The table below lists the lattice parameter c and volume per atom of 8 crystals of space group Cmcm that contain oxygen, all calculated with vdW-DF-cx in SIESTA 5.4.2.

| crystal | c (Å) | volume per atom (Å³) |
|---|---|---|
| MgGeO3 | 7.00 | 9.489 |
| NbCuSe2O7 | 7.25 | 13.069 |
| LiNbSe2O7 | 7.29 | 13.242 |
| NbAuSe2O7 | 7.34 | 13.764 |
| NbAgSe2O7 | 7.35 | 13.689 |
| NaNbSe2O7 | 7.36 | 13.764 |
| TaNbO5 | 7.46 | 18.893 |
| WO3 | 7.51 | 14.086 |

In this set, MgGeO3 has the smallest volume per atom, at 9.489 Å³, and TaNbO5 the largest volume per atom, at 18.893 Å³. There is a general tendency here: where the volume per atom is larger, the lattice parameter c is usually larger as well. This does not hold for NbAuSe2O7 and NbAgSe2O7. The volume per atom of NbAuSe2O7 is larger (13.764 Å³ against 13.689 Å³), but its lattice parameter c of 7.34 Å is smaller than the 7.35 Å of NbAgSe2O7. In NbCuSe2O7 13.069 Å³, NbAgSe2O7 13.689 Å³, NbAuSe2O7 13.764 Å³, where only one element moves down its group of the periodic table, the volume per atom goes up each time.